Crystals of three elements and their calculated band gaps

In a series of PySCF calculations with HSE06, the band gaps were determined for 14 crystals of three elements, and the table summarizes the outcome. All calculations start from crystal structures that had been relaxed beforehand with rev-vdW-DF2. Unlike the other columns, the mean atomic mass was not calculated but derived from the formula of each crystal.

| crystal | structure | mean atomic mass (u) | band gap (eV) |
|---|---|---|---|
| InBiS2 | P3m1 | 97 | 1.511 |
| LiGaO2 | P4mm | 27 | 1.474 |
| Cd2PI | P3m1 | 96 | 0.716 |
| In2PCl | P-6m2 | 74 | 1.064 |
| Ge2SeS | Pmn2_1 | 64 | 1.350 |
| GeSnO2 | P4mm | 56 | 1.354 |
| In2PBr | P-6m2 | 85 | 1.085 |
| GeSiC2 | P-6m2 | 31 | 1.973 |
| In2PI | P-6m2 | 97 | 1.262 |
| SiGe2C | P-6m2 | 46 | 0.000 |
| LiInO2 | P4/mmm | 38 | 0.000 |
| GeSn3Se4 | Pm-3m | 93 | 0.000 |
| MoSeS | P-6m2 | 69 | 1.098 |
| AgBiS2 | P3m1 | 95 | 1.883 |

The values of mean atomic mass give no useful indication of the band gap within this set of crystals.